The table below lists the surface energy and mean nearest-neighbour distance of 7 films with (0001) faces, all calculated with PET-OMAD-S in UPET.

```json
[
  {"crystal": "Fe(0001)", "crystal structure": "hcp", "film": "7.6 Å", "surface energy (J/m²)": 2.8, "mean nearest-neighbour distance (Å)": 2.3085},
  {"crystal": "Li3Ga2(0001)", "crystal structure": "R-3m", "film": "9.2 Å", "surface energy (J/m²)": 1.8, "mean nearest-neighbour distance (Å)": 2.5735},
  {"crystal": "GeO2(0001)", "crystal structure": "P3_221", "film": "5.8 Å", "surface energy (J/m²)": 1.7, "mean nearest-neighbour distance (Å)": 1.7007},
  {"crystal": "Cu(0001)", "crystal structure": "hcp", "film": "12.5 Å", "surface energy (J/m²)": 1.6, "mean nearest-neighbour distance (Å)": 2.5147},
  {"crystal": "Ti3In(0001)", "crystal structure": "P6_3/mmc", "film": "4.7 Å", "surface energy (J/m²)": 1.6, "mean nearest-neighbour distance (Å)": 2.7318},
  {"crystal": "Na3Bi(0001)", "crystal structure": "P6_3/mmc", "film": "14.4 Å", "surface energy (J/m²)": 0.2, "mean nearest-neighbour distance (Å)": 3.1555},
  {"crystal": "K(0001)", "crystal structure": "hcp", "film": "15.6 Å", "surface energy (J/m²)": 0.1, "mean nearest-neighbour distance (Å)": 4.6372}
]
```

- A larger mean nearest-neighbour distance and a lower surface energy tend to go together in these crystals, even if not every crystal fits the pattern.
- Fe(0001) and GeO2(0001) are an example that does not fit. Although the mean nearest-neighbour distance of Fe(0001) is larger (2.3085 Å, versus 1.7007 Å for GeO2(0001)), its surface energy is higher (2.8 J/m², versus 1.7 J/m²).
- At one end of the range is K(0001), whose mean nearest-neighbour distance is largest in the table at 4.6372 Å, and at the other end is GeO2(0001), whose mean nearest-neighbour distance is smallest, at 1.7007 Å.